**Point defects in crystals that contain aluminium: calculated maximum atomic spin moment and change in volume per atom**

We calculated the maximum atomic spin moment and change in volume per atom of 11 point defects in crystals that contain aluminium with r2SCAN in VASP 6.6.1. The results are collected in the table below.

```
crystal    crystal structure                      defect  max. spin moment of an atom (μB)  change in volume (%)
ScAlN2                  R-3m  Hg-doped, cell of 32 atoms                             0.141                   4.0
AlBO3                   R-3c  Zn-doped, cell of 40 atoms                             0.186                   2.9
Sr3AlO4F              I4/mcm  Ge-doped, cell of 36 atoms                             0.191                   1.7
Al2SiO5                 Pnnm  Zn-doped, cell of 32 atoms                             0.238                   1.7
YSc3Al2N6                 Cm                     5.56% C                             0.350                   1.1
AlIn3N4                   Pm   C-doped, cell of 32 atoms                             0.290                   0.8
Al5GaN6                   R3                     4.17% C                             0.317                   0.8
Al5As2P3                 R3m  Ti-doped, cell of 30 atoms                             0.815                   0.7
ScAl3N4                   Cm  Hf-doped, cell of 32 atoms                             0.214                   0.6
Ti4Al11Ni               P4mm                    9.09% Si                             0.276                  -1.5
YAlO3                    R32                      25% Ti                             0.806                  -4.6
```

The maximum atomic spin moment and the change in volume per atom tend to move in opposite directions: a larger maximum atomic spin moment usually goes with a smaller change in volume per atom. The tendency does not hold for YSc3Al2N6 with 5.56% C and Hf-doped ScAl3N4. For YSc3Al2N6 with 5.56% C, the maximum atomic spin moment is 0.350 μB and the change in volume per atom is 1.1 %. For Hf-doped ScAl3N4, they are 0.214 μB and 0.6 %. So YSc3Al2N6 with 5.56% C has the larger maximum atomic spin moment but the larger change in volume per atom. Ti-doped Al5As2P3 and YAlO3 with 25% Ti have nearly the same maximum atomic spin moment (0.815 μB and 0.806 μB), but clearly different changes in volume per atom (0.7 % and -4.6 %).